# Point defects in crystals that contain tungsten: calculated change in volume per atom and distance to the site's neighbours

Calculations with r2SCAN+D3(BJ) in VASP supply the change in volume per atom and distance to the site's neighbours of 7 point defects in crystals that contain tungsten, and the table collects the results.

| crystal | crystal structure | defect | change in volume (%) | mean distance to neighbours (Å) |
|---|---|---|---|---|
| TaWSe4 | P-3m1 | Cl-doped, cell of 36 atoms | -0.64 | 2.53 |
| W3MoS8 | Pmm2 | 6.25% P | -0.74 | 2.41 |
| W2Mo2Se3S5 | P3m1 | 16.7% Sb | 0.92 | 2.86 |
| WS2 | P6_3/mmc | Sn-doped, cell of 24 atoms | 3.94 | 2.96 |
| WMoS4 | Cm | Se-doped, cell of 36 atoms | 0.69 | 2.53 |
| Nb2W2SeS7 | P3m1 | 4.76% Sb | 1.53 | 2.92 |
| WMoSe2S2 | P3m1 | Sc-doped, cell of 24 atoms | 2.27 | 2.55 |

The table suggests that the change in volume per atom follows the distance to the site's neighbours in the same direction, so that a larger distance to the site's neighbours generally goes along with a larger change in volume per atom. W2Mo2Se3S5 with 16.7% Sb and Sc-doped WMoSe2S2 run against this tendency. W2Mo2Se3S5 with 16.7% Sb has the larger distance to the site's neighbours (2.86 Å against 2.55 Å), while its change in volume per atom of 0.92 % is smaller than the 2.27 % of Sc-doped WMoSe2S2.

A close similarity in distance to the site's neighbours does not guarantee one in change in volume per atom. Cl-doped TaWSe4 (2.53 Å) and Sc-doped WMoSe2S2 (2.55 Å) are a case in point, with a change in volume per atom of -0.64 % and 2.27 %. Sn-doped WS2 stands out with a change in volume per atom of 3.94 %, the largest in the table, while the change in volume per atom of W3MoS8 with 6.25% P, at -0.74 %, is the smallest.